Below are the work function and density of states near the Fermi level of 10 films that contain titanium. These were computed, not measured. We used PBE as run in CP2K 2026.2. The geometries came from an earlier relaxation with PBEsol.

```
crystal         crystal structure    film  work function (eV)  DOS within 0.2 eV of the Fermi level (states/eV per atom)
TiW3(010)                    Cmmm   4.5 Å               4.647                                                      1.425
TiTaWC3(11-20)               P3m1   9.2 Å               4.165                                                      0.373
Hf4TiC5(100)                 C2/m   4.6 Å               4.063                                                      0.777
Hf2TiN3(10-10)              P-3m1  10.8 Å               3.986                                                      0.367
TiVGe2(100)                  Imm2   8.0 Å               3.918                                                      0.814
TiRh(11-20)               WC type  10.0 Å               3.909                                                      1.279
TiNbC2(11-20)                R-3m   6.2 Å               3.878                                                      0.549
TiSi(010)                    Pnma   9.1 Å               3.873                                                      0.577
HfTi3N2(010)                 Amm2   3.5 Å               3.542                                                      0.796
Ti2O3(0001)                  R-3c   4.6 Å               3.302                                                      0.634
```

The highest density of states near the Fermi level belonged to TiW3(010). It came to 1.425 states/eV per atom. The lowest belonged to Hf2TiN3(10-10), at 0.367 states/eV per atom. Knowing the density of states near the Fermi level did not help to predict the work function here. The two were not clearly related.